For 11 crystals that contain selenium we list here the density and volume per atom, which were obtained from calculations with PBE, carried out in VASP. The mean atomic mass is listed alongside the calculated values, although it follows simply from the composition given by the formula.

| crystal | structure | density (g/cm³) | volume per atom (Å³) | mean atomic mass (u) |
|---|---|---|---|---|
| SiSe3 | P6_3/m | 3.48 | 31.60 | 66.25 |
| Sb2Se3 | Cmmm | 3.72 | 42.89 | 96.09 |
| MoSe3 | P-62m | 4.73 | 29.21 | 83.22 |
| InSe | P1 | 4.79 | 33.61 | 96.90 |
| LaPSe4 | P4/mmm | 4.99 | 26.93 | 80.96 |
| Ga2GeSe2 | I4/mmm | 5.65 | 21.75 | 74.00 |
| KTaSe3 | cubic perovskite | 5.69 | 26.66 | 91.39 |
| HfPdSe4 | P-3m1 | 6.22 | 26.73 | 100.13 |
| Sb3Se | Cu3Au type | 7.18 | 25.69 | 111.06 |
| PdPtSe2 | P-3m1 | 9.99 | 19.09 | 114.86 |
| Ru3Se | Cu3Au type | 10.96 | 14.47 | 95.55 |

- Comparing the volume per atom with the density, one finds that a larger volume per atom goes with a lower density in most of the table.
- The tendency does not hold everywhere. Compared with Ga2GeSe2, HfPdSe4 has the larger volume per atom (26.73 Å³ against 21.75 Å³) but a density that is higher, 6.22 g/cm³ against 5.65 g/cm³.
- That HfPdSe4 is denser than Ga2GeSe2 despite its larger volume per atom follows from the heavier atoms of HfPdSe4. Their mean mass is 100.13 u, compared with 74.00 u for Ga2GeSe2, and because density equals mean atomic mass over volume per atom, this is the whole reason.
- Of the crystals listed, Sb2Se3 has the largest volume per atom, 42.89 Å³, and Ru3Se the smallest, at 14.47 Å³.

With PBE, crystal volumes usually come out somewhat too large, which makes the densities slightly too low.